These are my r2SCAN results from the unnamed code for 7 crystals of space group P4/nmm that contain germanium, listing the Young's modulus, basal-plane product of resistivity and mean free path and basal-plane Drude plasma energy of each.

| crystal | Young's modulus (GPa) | basal-plane product of resistivity and mean free path (×10⁻¹⁶ Ω m²) | basal-plane Drude plasma energy (eV) |
|---|---|---|---|
| MoSiGe | 392.78 | 69.170 | 2.011 |
| WSiGe | 417.88 | 56.194 | 2.518 |
| RuSiGe | 228.05 | 26.621 | 3.118 |
| TiRuGe | 155.59 | 20.177 | 3.405 |
| TaRuGe | 189.02 | 11.441 | 4.427 |
| VSiGe | 290.27 | 11.284 | 4.971 |
| NaZnGe | 52.45 | 12.696 | 5.853 |

I get the highest Young's modulus for WSiGe, 417.88 GPa, and the lowest Young's modulus for NaZnGe, 52.45 GPa. As a rough trend, the entries with a higher Young's modulus have a lower basal-plane Drude plasma energy. It doesn't hold for every pair. For VSiGe I get a Young's modulus of 290.27 GPa and a basal-plane Drude plasma energy of 4.971 eV, for TiRuGe a Young's modulus of 155.59 GPa and a basal-plane Drude plasma energy of 3.405 eV, so VSiGe has the higher Young's modulus but its basal-plane Drude plasma energy is higher. Taking only the 4 crystals that contain silicon, the average Young's modulus is 332.25 GPa. The remaining crystals average 132.35 GPa.